## The volume per atom, formation energy and band gap of crystals that contain oxygen

My calculations with LDA in CP2K gave the volume per atom, formation energy and band gap of the 11 crystals that contain oxygen shown in the table.

| crystal | structure | volume per atom (Å³) | formation energy (eV/atom) | band gap (eV) |
|---|---|---|---|---|
| ZnO | zinc blende | 11.503 | -1.64 | 0.6 |
| Y2VPO8 | I-4m2 | 12.150 | -3.34 | 3.0 |
| Ge3SnO8 | C2/m | 9.702 | -1.93 | 1.6 |
| Na3In2CoO6 | C2/m | 11.009 | -1.74 | 1.2 |
| Al2O3 | R-3 | 8.714 | -3.31 | 6.1 |
| CuBiO2 | Pma2 | 16.028 | -0.72 | 0.7 |
| ZnCd2O3 | C2/m | 12.892 | -1.01 | 0.0 |
| MgZnO2 | Cmmm | 12.149 | -2.15 | 1.8 |
| VCdO3 | Cmmm | 15.660 | -1.69 | 0.0 |
| Zr2CO | Fd-3m | 12.033 | -2.05 | 0.0 |
| MgSnB2O6 | R-3 | 9.379 | -2.53 | 4.1 |

A similar formation energy does not mean a similar band gap here. Y2VPO8 and Al2O3 have formation energies of -3.34 eV/atom and -3.31 eV/atom, but band gaps of 3.0 eV and 6.1 eV. In general I found that a higher formation energy goes together with a smaller band gap, but not in every case. For CuBiO2 and VCdO3, the relation is reversed. The formation energy of CuBiO2 is higher (-0.72 eV/atom against -1.69 eV/atom), but its band gap is larger (0.7 eV against 0.0 eV). ZnO and Zr2CO also do not follow the pattern. With -1.64 eV/atom, ZnO has the higher formation energy of the two (Zr2CO has -2.05 eV/atom), but its band gap is larger: 0.6 eV for ZnO and 0.0 eV for Zr2CO.

As is usual for LDA, the calculated band gaps are expected to be smaller than measured ones.